This table covers 10 films that contain tungsten. For each crystal it gives the density of states near the Fermi level and mean nearest-neighbour distance. The values come from calculations with PBE in VASP 6.6.1.

```
crystal        crystal structure                     film  DOS within 0.2 eV of the Fermi level (states/eV per atom)  mean nearest-neighbour distance (Å)
WSiC2(11-20)              P6_3mc                    4.7 Å                                                      0.329                               1.8815
ZrWN2(11-20)               P-6m2                    5.5 Å                                                      0.204                               2.1243
WN(11-20)                WC type                   11.5 Å                                                      0.510                               2.1509
WP2(100)                    C2/m                    3.7 Å                                                      0.582                               2.4381
W2MoSi6(100)                Fmmm                    9.1 Å                                                      0.518                               2.5366
TiW2(100)                   Fmmm                    6.3 Å                                                      1.316                               2.6266
TaW(100)                    Cmmm                    4.9 Å                                                      1.338                               2.6640
RuReW2(010)                    –   9 Å, Ru at the surface                                                      1.304                               2.6678
MgW(100)                       –  12 Å, Mg at the surface                                                      0.792                               2.7020
Ta2W4Mo3(001)                  –  14 Å, Ta at the surface                                                      0.907                               2.7205
```

Crystals with a larger mean nearest-neighbour distance mostly have a higher density of states near the Fermi level as well. The tendency does not hold for MgW(100) and TiW2(100). The mean nearest-neighbour distance of MgW(100) is 2.7020 Å, that of TiW2(100) is 2.6266 Å. The density of states near the Fermi level of MgW(100) is 0.792 states/eV per atom, that of TiW2(100) is 1.316 states/eV per atom, so it is lower for MgW(100). Ta2W4Mo3(001) and TaW(100) also depart from the tendency: Ta2W4Mo3(001) has the larger mean nearest-neighbour distance (2.7205 Å against 2.6640 Å), yet its density of states near the Fermi level is lower (0.907 states/eV per atom against 1.338 states/eV per atom). The highest density of states near the Fermi level in the table belongs to TaW(100), at 1.338 states/eV per atom. The lowest belongs to ZrWN2(11-20), at 0.204 states/eV per atom.